**Calculated defect formation energy and gap between filled and empty levels: point defects in crystals that contain tungsten**

Calculated defect formation energy and gap between filled and empty levels are given here for 10 point defects in crystals that contain tungsten. The method is rVV10, and the program is VASP 6.6.1.

```
crystal     crystal structure                                               defect  defect formation energy (eV)  gap between filled and empty levels (eV)
W4Te3Se5                   Cm     Se-on-W antisite (site 3 of 4), cell of 24 atoms                         2.861                                      0.00
W4Te7Se                  P3m1            W vacancy (site 4 of 4), cell of 35 atoms                         2.476                                      0.00
WMoTe2S2                P-6m2                   Te-on-W antisite, cell of 24 atoms                         4.453                                      0.00
WMoTe4                  P-6m2                    Mo interstitial, cell of 25 atoms                         2.795                                      0.00
WTeSe                      Cm                    Cu interstitial, cell of 25 atoms                         1.762                                      0.00
WMoTe3S                  P3m1                    S-on-W antisite, cell of 24 atoms                         3.467                                      0.00
WMoSe4                   Pmma  Se vacancy (next to 2 Mo and 1 W), cell of 23 atoms                         2.818                                      0.35
W2Mo2Se5S3               P3m1     Mo-on-W antisite (site 1 of 2), cell of 36 atoms                        -0.342                                      0.62
WMo3Te8                  Imm2     W-on-Mo antisite (site 2 of 2), cell of 24 atoms                         0.625                                      0.72
WMo3S8                  P-6m2     W-on-Mo antisite (site 1 of 2), cell of 48 atoms                         0.195                                      0.82
```

At 4.453 eV, the Te-on-W antisite in WMoTe2S2 has the highest defect formation energy in the table. At the other end stands the Mo-on-W antisite in W2Mo2Se5S3, with -0.342 eV. Where the gap between filled and empty levels is larger, the defect formation energy is usually lower.

One exception is the Se vacancy in WMoSe4. Its gap between filled and empty levels of 0.35 eV exceeds the 0.00 eV of the Cu interstitial in WTeSe. Its defect formation energy, 2.818 eV, is nevertheless higher than the 1.762 eV of the Cu interstitial in WTeSe. Averaged over the 7 crystals that contain tellurium, the defect formation energy is 2.634 eV. Averaged over the others, it is 0.890 eV. The energies are for neutral defects. Exchange of atoms is with the pure elements.